### Results for crystals of space group P4_2/mnm that contain oxygen: mean nearest-neighbour distance and lattice parameter c

Below are the mean nearest-neighbour distance and lattice parameter c of 11 crystals of space group P4_2/mnm that contain oxygen. They were calculated with CP2K, using PBEsol.

\begin{tabular}{lrr}
\hline
crystal & mean nearest-neighbour distance (Å) & c (Å) \\
\hline
WO2 & 1.957 & 2.6611 \\
VO2 & 1.910 & 2.8198 \\
MnO2 & 1.871 & 2.8458 \\
NbO2 & 2.020 & 2.9090 \\
TiO2 & 1.946 & 2.9485 \\
RuO2 & 1.943 & 3.1136 \\
HfO2 & 2.072 & 3.1974 \\
ZrO2 & 2.106 & 3.2623 \\
ZnO & 1.948 & 3.2625 \\
SnO2 & 2.096 & 3.2916 \\
CdO & 2.170 & 3.6383 \\
\hline
\end{tabular}

CdO had the largest mean nearest-neighbour distance in the table (2.170 Å), and MnO2 had the smallest mean nearest-neighbour distance (1.871 Å). Crystals with a larger mean nearest-neighbour distance mostly had a larger lattice parameter c as well. WO2 and RuO2 did not follow this tendency. WO2 had the larger mean nearest-neighbour distance of the two (1.957 Å against 1.943 Å), but its lattice parameter c of 2.6611 Å was smaller than the 3.1136 Å of RuO2.